Volume per atom and formation energy of crystals that contain indium

Below are calculated values of the volume per atom and formation energy for 9 crystals that contain indium, obtained with LDA in VASP.

```
crystal              volume per atom (Å³)  formation energy (eV/atom)
In3Cu3Sb2 (Pmm2)                   20.476                      0.1225
In4Pd3 (I4/mmm)                    17.715                     -0.4325
GaInSbP (P3m1)                     26.216                     -0.1655
In3Pd12Pb (Im-3m)                  15.467                     -0.4106
In2Cu3Ag3 (Pmm2)                   15.275                      0.0143
InAuO (Cmme)                       18.875                     -0.3984
Al2In10Sb10AsP (P1)                31.518                     -0.0958
Y2GaInS6 (P-6m2)                   22.691                     -1.3583
In3CoAu (P3m1)                     18.679                     -0.1143
```

In3Cu3Sb2 stands out with the highest formation energy, 0.1225 eV/atom, whereas the lowest value, -1.3583 eV/atom, is found for Y2GaInS6. Sorting the crystals by formation energy gives no clear ordering of the volume per atom. The 3 crystals that contain antimony have a mean formation energy of -0.0463 eV/atom, compared with -0.4500 eV/atom for the others.